# Data for crystals that contain cadmium: band gap and effective hole mass

For 19 crystals that contain cadmium, the band gap and effective hole mass were calculated with rSCAN, using VASP 6.6.1. The values are given in the table below. The crystal structures had been relaxed with r2SCAN before these calculations. The mean atomic mass in the table is not a result of the calculations but follows from the formula.

| crystal | structure | mean atomic mass (u) | band gap (eV) | hole mass (mₑ) |
|---|---|---|---|---|
| CdPb2Te3 | P-3m1 | 152 | 0.33 | 0.44 |
| Mg3Zn2Cd3Se8 | Pm | 73 | 1.75 | 0.41 |
| Mg3Zn2Cd3Te8 | Pm | 98 | 1.60 | 0.34 |
| In2CdSe3S | P1 | 87 | 1.51 | 0.37 |
| La2CdNiO6 | R-3 | 54 | 1.48 | 1.82 |
| In2CdSe4 | I-4 | 94 | 1.41 | 0.34 |
| BeCd4Te3Se2 | Cm | 100 | 1.04 | 0.28 |
| CdPb3S4 | Pmmm | 108 | 0.33 | 0.12 |
| CaCdHg6S8 | P-42m | 101 | 0.54 | 0.22 |
| CaZn6CdS8 | P-42m | 50 | 2.44 | 0.56 |
| CdPbSe2 | P6_3mc | 119 | 1.39 | 1.26 |
| Mg3Zn2Cd3S8 | Pm | 50 | 2.40 | 0.58 |
| MgCd5SeS5 | P31m | 69 | 1.80 | 0.46 |
| ZnBeCd3Te4Se | C222 | 100 | 1.36 | 0.25 |
| Cd4Hg2Te4SeS | C2 | 123 | 0.43 | 0.14 |
| In2CdS4 | I-4 | 67 | 1.99 | 0.50 |
| ZnCd5SeS5 | P31m | 72 | 1.54 | 0.41 |
| ZnCd3HgTe4Se | C222 | 119 | 0.71 | 0.16 |
| MgZnCd3Te4Se | C222 | 102 | 1.40 | 0.26 |

For most entries, a larger band gap is accompanied by a larger effective hole mass. An exception is found in MgZnCd3Te4Se and CdPb2Te3: MgZnCd3Te4Se has the larger band gap of the two (1.40 eV against 0.33 eV), yet its effective hole mass is smaller than that of CdPb2Te3 (0.26 mₑ against 0.44 mₑ).